**Crystals of the WC type that contain carbon compared by maximum zone-centre phonon frequency without LO shift, minimum optical phonon frequency and lattice parameter c**

For this exercise we calculated the maximum zone-centre phonon frequency without LO shift, minimum optical phonon frequency and lattice parameter c of 6 crystals of the WC type that contain carbon with PET-OMat-S, using UPET 0.3.1, and collected the results in the table.

```
crystal,"max. phonon at Γ, no LO shift (cm⁻¹)",min. optical phonon at Γ (cm⁻¹),c (Å)
WC,613,565.9,2.8510
MoC,586,547.0,2.8247
VC,516,508.7,2.6549
TaC,493,413.7,2.8770
NbC,448,397.9,2.8940
TiC,414,-120.7,2.7116
```

The maximum zone-centre phonon frequency without LO shift follows the minimum optical phonon frequency strictly here: no pair of crystals is ordered differently by the two. Do not expect a monotonic trend everywhere: in VC 508.7 cm⁻¹, NbC 397.9 cm⁻¹, TaC 413.7 cm⁻¹, the minimum optical phonon frequency changes direction along the group. No crystal in the table exceeds WC in minimum optical phonon frequency (565.9 cm⁻¹), and none falls below TiC (-120.7 cm⁻¹).

Negative values in the phonon table are how imaginary frequencies are written. If a structure has one, we conclude that it is not stable in this form.